The table below lists the density of states near the Fermi level and distance to the site's neighbours of 8 lanthanum-doped crystals, calculated with PBEsol in Quantum ESPRESSO.

```
crystal,crystal structure,defect,DOS within 0.4 eV of the Fermi level (states/eV per atom),mean distance to neighbours (Å)
YB6,Pm-3m,"La-doped, cell of 28 atoms",0.12,3.005
Sr2TiNbO6,I4/m,"La-doped, cell of 30 atoms",0.25,2.774
Ba3N,P6_3/mcm,"La-doped, cell of 24 atoms",0.93,2.267
Ba2CuHgO4,P4/mmm,"La-doped, cell of 32 atoms",0.16,2.577
CaLi2,cubic Laves,"La-doped, cell of 24 atoms",0.82,3.613
SrPd5,P6/mmm,"La-doped, cell of 36 atoms",0.82,3.314
SrPd2As2,I4/mmm,"La-doped, cell of 25 atoms",0.41,3.332
BaAlSi,P-6m2,"La-doped, cell of 24 atoms",0.49,3.417
```

The distance to the site's neighbours ranges from 2.267 Å for La-doped Ba3N to 3.613 Å for La-doped CaLi2. The distance to the site's neighbours and the density of states near the Fermi level do not appear to be related in any systematic way here. Although the distance to the site's neighbours is almost identical for La-doped SrPd5 (3.314 Å) and La-doped SrPd2As2 (3.332 Å), the density of states near the Fermi level is 0.82 states/eV per atom for the former and 0.41 states/eV per atom for the latter.